For 7 crystals of two elements, we calculated the band gaps with LDA+SOC, running GPAW. Here is what came out. Before these calculations, we relaxed all structures with r2SCAN+rVV10. The mean atomic mass is not a calculated result. It follows directly from the formula.

```
crystal            mean atomic mass (u)  band gap (eV)
PtTe2 (CdI2 type)                 150.1           0.00
CdI2 (CdI2 type)                  122.1           1.76
PtSe2 (CdI2 type)                 117.7           0.00
PtS2 (CdI2 type)                   86.4           0.54
PtO2 (CdI2 type)                   75.7           1.24
GeH4 (P2_12_12_1)                  15.3           5.38
BN (P6_3/mmc)                      12.4           3.38
```

If we take only the 4 crystals that contain platinum, their mean band gap is 0.45 eV, while the rest of the table averages 3.51 eV. As a rough rule here, the larger the band gap, the lower the mean atomic mass. CdI2 and PtS2 go against this. The band gap of CdI2 is larger (1.76 eV versus 0.54 eV), but its mean atomic mass, 122.1 u, is higher than the 86.4 u of PtS2.